**Calculated electron affinity, surface energy, ionisation energy and band gap of films with (010) faces**

The table lists the electron affinity, surface energy, ionisation energy and band gap of 8 films with (010) faces, calculated with PBE in Quantum ESPRESSO.

| crystal | crystal structure | film | electron affinity (eV) | surface energy (J/m²) | ionisation energy (eV) | band gap (eV) |
|---|---|---|---|---|---|---|
| HfO2(010) | Pca2_1 | 15.1 Å | 3.417 | 1.79 | 7.04 | 3.619 |
| YNbO4(010) | C2/c | 11.1 Å | 3.660 | 1.01 | 7.12 | 3.459 |
| ZrTiO4(010) | P2_12_12 | 5.1 Å | 3.779 | 0.90 | 6.70 | 2.923 |
| K2TaAgS4(010) | Fddd | 16.9 Å | 3.215 | 0.19 | 5.05 | 1.838 |
| Ga2InN3(010) | Imm2 | 10.0 Å | 4.963 | 1.58 | 5.85 | 0.884 |
| Ga4InSb2As3(010) | Imm2 | 4.3 Å | 4.057 | 0.38 | 4.59 | 0.537 |
| Si2GeC5(010) | Cm | 6.0 Å | 4.721 | 2.01 | 5.14 | 0.417 |
| MgTiCu2O4(010) | C2/m | 4.6 Å | 4.260 | 1.08 | 4.50 | 0.236 |

Where the band gap is larger, the ionisation energy is mostly higher as well. HfO2(010) is an exception: its band gap is larger than that of YNbO4(010) (3.619 eV against 3.459 eV), yet its ionisation energy is lower (7.04 eV against 7.12 eV).

The band gap averages 2.559 eV among the 4 crystals that contain oxygen and 0.919 eV among the others. The largest band gap belongs to HfO2(010) (3.619 eV), the smallest band gap to MgTiCu2O4(010) (0.236 eV).